The band gaps of 12 crystals of four elements are listed below. They were computed with VASP, using PW91. These calculations start from structures relaxed with PBEsol. The mean atomic mass in the table was not calculated. It is taken from the formula.

| crystal | structure | mean atomic mass (u) | band gap (eV) |
|---|---|---|---|
| Co2CuAgSn4 | P2/m | 95.5 | 0.0 |
| MgHg2SeS2 | I-4m2 | 94.8 | 0.3 |
| Na4TiSnO6 | C2 | 29.5 | 3.0 |
| ScAlIn4N6 | P3m1 | 51.3 | 0.7 |
| CuAuRe2O8 | I-4 | 63.4 | 0.8 |
| CoNiRuSi6 | Imm2 | 43.0 | 0.0 |
| Ti2TaVC4 | C2/m | 47.0 | 0.0 |
| Hf2GeSnO8 | I-4m2 | 56.4 | 3.3 |
| Sr2Ca2SiGe | Pmn2_1 | 59.4 | 0.4 |
| SrHf2PbS6 | Amm2 | 84.4 | 1.0 |
| Pb4Te2SeS | P2/m | 149.4 | 0.4 |
| InSbOF5 | C2/m | 43.4 | 0.5 |

For these crystals, the mean atomic mass and the band gap appear unrelated. A calculated crystal is not necessarily one that can be made. These calculations do not decide this. Some of the crystals here are known only on paper.